# Table of maximum zone-centre phonon frequency without LO shift, minimum optical phonon frequency and mean nearest-neighbour distance for crystals of three elements

Calculated data: maximum zone-centre phonon frequency without LO shift, minimum optical phonon frequency and mean nearest-neighbour distance of 8 crystals of three elements. Method: SevenNet-l3i5. Program: SevenNet 0.13.0. The mean atomic mass is given for reference. It follows directly from the formula.

| crystal | max. phonon at Γ, no LO shift (cm⁻¹) | mean atomic mass (u) | min. optical phonon at Γ (cm⁻¹) | mean nearest-neighbour distance (Å) |
|---|---|---|---|---|
| SnClF (P4/nmm) | 223 | 58 | -104 | 2.688 |
| GaInSe2 (I222) | 244 | 86 | -60 | 2.700 |
| PbTiO3 (Amm2) | 588 | 61 | 64 | 1.986 |
| SnSeO (P2_13) | 364 | 71 | 70 | 2.371 |
| NbMoB4 (P6/mmm) | 753 | 39 | 93 | 2.001 |
| Ti6GaSn (P-6m2) | 245 | 59 | 101 | 2.867 |
| Fe2WB3 (C2/m) | 723 | 55 | 127 | 1.980 |
| CoNiB2 (Pmn2_1) | 687 | 35 | 138 | 1.944 |

Mean nearest-neighbour distance ranges from 1.944 Å for CoNiB2 to 2.867 Å for Ti6GaSn. A higher maximum zone-centre phonon frequency without LO shift mostly goes with a smaller mean nearest-neighbour distance in this table. NbMoB4 goes against this: its maximum zone-centre phonon frequency without LO shift is higher than that of CoNiB2 (753 cm⁻¹ against 687 cm⁻¹), yet its mean nearest-neighbour distance is larger (2.001 Å against 1.944 Å). Ti6GaSn against SnClF is likewise an exception. Maximum zone-centre phonon frequency without LO shift: 245 cm⁻¹ for Ti6GaSn, 223 cm⁻¹ for SnClF. Mean nearest-neighbour distance: 2.867 Å for Ti6GaSn, 2.688 Å for SnClF. So Ti6GaSn has the higher maximum zone-centre phonon frequency without LO shift but the larger mean nearest-neighbour distance. Negative frequencies in the table are imaginary frequencies. Where one appears, the structure is not stable in this form.